In this section I turn to 7 crystals of space group P6/mmm. Their Fermi velocity and basal-plane Drude plasma energy, as listed below, come from calculations with LDA that I carried out in VASP.

```
crystal	mean Fermi velocity (×10⁵ m/s)	basal-plane Drude plasma energy (eV)
Ti	2.41	3.634
LaCu2	5.50	5.793
VB2	5.07	5.925
MgB2	8.49	7.332
TaP2	7.06	9.148
TaB2	9.07	9.234
TaC2	7.96	10.300
```

No crystal in the table exceeds TaC2 in basal-plane Drude plasma energy (10.300 eV), and none falls below Ti (3.634 eV). By and large, basal-plane Drude plasma energy and Fermi velocity move in the same direction in this table. A counterexample: VB2 (basal-plane Drude plasma energy 5.925 eV, Fermi velocity 5.07 ×10⁵ m/s) and LaCu2 (basal-plane Drude plasma energy 5.793 eV, Fermi velocity 5.50 ×10⁵ m/s). The basal-plane Drude plasma energy of VB2 is higher, yet its Fermi velocity is lower. Averaged over the 3 crystals that contain tantalum, the basal-plane Drude plasma energy is 9.561 eV. For the remaining crystals the mean is 5.671 eV.